### Calculated maximum shift of a host atom and density of states near the Fermi level of point defects in crystals that contain molybdenum

The table below lists the maximum shift of a host atom and density of states near the Fermi level of 10 point defects in crystals that contain molybdenum, calculated with PBE in VASP.

| crystal | crystal structure | defect | max. shift of a host atom (Å) | DOS within 0.4 eV of the Fermi level (states/eV per atom) |
|---|---|---|---|---|
| TaMoN | P4/nmm | B interstitial, cell of 25 atoms | 0.339 | 0.318 |
| TaMo7N8 | P3m1 | Mo vacancy (site 3 of 3), cell of 31 atoms | 0.149 | 0.454 |
| IrRuMo2O8 | Cmmm | O vacancy (next to 1 Ir, 1 Mo and 1 Ru), cell of 23 atoms | 0.259 | 0.472 |
| WMoN2 | Pmm2 | N vacancy (next to 4 Mo and 2 W), cell of 31 atoms | 0.080 | 0.466 |
| HfMoC | P3m1 | Mo vacancy, cell of 26 atoms | 0.087 | 0.600 |
| AlMo4P2C | P-3m1 | Mo vacancy (next to 3 P), cell of 31 atoms | 0.188 | 0.678 |
| W2MoSi4Ge2 | Cm | N interstitial, cell of 28 atoms | 0.191 | 0.210 |
| TaMoN2 | P-3m1 | Ta vacancy, cell of 35 atoms | 0.122 | 0.334 |
| MoSiN2 | P3m1 | Mo vacancy, cell of 35 atoms | 0.133 | 0.232 |
| MoN | P6_3mc | Mo vacancy (site 2 of 2), cell of 31 atoms | 0.129 | 0.448 |

No clear connection between density of states near the Fermi level and maximum shift of a host atom appears in these data. With almost equal density of states near the Fermi level, 0.472 states/eV per atom for the O vacancy in IrRuMo2O8 and 0.466 states/eV per atom for the N vacancy in WMoN2, the two differ clearly in maximum shift of a host atom: 0.259 Å against 0.080 Å.